## Computed band gap, density of states near the Fermi level and surface energy of films that contain gallium

The following table covers 6 films that contain gallium and gives their band gap, density of states near the Fermi level and surface energy as calculated with r2SCAN in VASP.

```
crystal           crystal structure   film  band gap (eV)  DOS within 0.2 eV of the Fermi level (states/eV per atom)  surface energy (J/m²)
Li3Ga2(0001)                   R-3m  4.6 Å            0.0                                                      0.545                   0.72
Ga2Au(111)             antifluorite  3.5 Å            0.0                                                      0.355                   0.61
GaNiPdAs(100)                Pmn2_1  3.5 Å            0.0                                                      0.424                   1.05
SrAl2GaAs(11-20)               P3m1  6.4 Å            0.0                                                      0.303                   0.71
YGaPt(10-10)                  P-62m  6.3 Å            0.0                                                      0.726                   1.57
GaNiIrBi(100)                Pmn2_1  5.9 Å            0.0                                                      0.613                   1.12
```

- The surface energy ranges from 0.61 J/m² for Ga2Au(111) up to 1.57 J/m² for YGaPt(10-10).
- A higher density of states near the Fermi level usually goes with a higher surface energy in this set.
- Li3Ga2(0001) and GaNiPdAs(100) go the other way. Li3Ga2(0001) has the higher density of states near the Fermi level, 0.545 states/eV per atom against 0.424 states/eV per atom, and still its surface energy is lower, 0.72 J/m² against 1.05 J/m².